Calculated distance to the site's neighbours, change in volume per atom and maximum gap near the Fermi level of point defects in crystals that contain oxygen

Calculated distance to the site's neighbours, change in volume per atom and maximum gap near the Fermi level are given for 6 point defects in crystals that contain oxygen. The calculations used PBEsol and were run in SIESTA.

```json
[
  {"crystal": "ZrSnO4", "crystal structure": "Cmmm", "defect": "Sb-doped, cell of 24 atoms", "mean distance to neighbours (Å)": 2.14, "change in volume (%)": 1.2, "max. gap near the Fermi level (eV)": 1.020},
  {"crystal": "MgZnO2", "crystal structure": "P3m1", "defect": "Al-doped, cell of 36 atoms", "mean distance to neighbours (Å)": 1.83, "change in volume (%)": 0.1, "max. gap near the Fermi level (eV)": 1.496},
  {"crystal": "CaWO4", "crystal structure": "I4_1/a", "defect": "Ta-doped, cell of 24 atoms", "mean distance to neighbours (Å)": 1.87, "change in volume (%)": -0.5, "max. gap near the Fermi level (eV)": 3.702},
  {"crystal": "Ta2O5", "crystal structure": "Pmmn", "defect": "5% N", "mean distance to neighbours (Å)": 1.97, "change in volume (%)": 0.5, "max. gap near the Fermi level (eV)": 0.559},
  {"crystal": "KBrO3", "crystal structure": "R3m", "defect": "14.3% Ba", "mean distance to neighbours (Å)": 2.87, "change in volume (%)": -3.0, "max. gap near the Fermi level (eV)": 2.735},
  {"crystal": "KNbO3", "crystal structure": "R3m", "defect": "25% W", "mean distance to neighbours (Å)": 1.94, "change in volume (%)": -2.1, "max. gap near the Fermi level (eV)": 1.372}
]
```

In general, the change in volume per atom is smaller where the maximum gap near the Fermi level is larger. The relation is a tendency, not a rule. A counterexample is Sb-doped ZrSnO4 against Ta2O5 with 5% N: its maximum gap near the Fermi level is larger (1.020 eV against 0.559 eV), but its change in volume per atom of 1.2 % is larger than the 0.5 % of Ta2O5 with 5% N.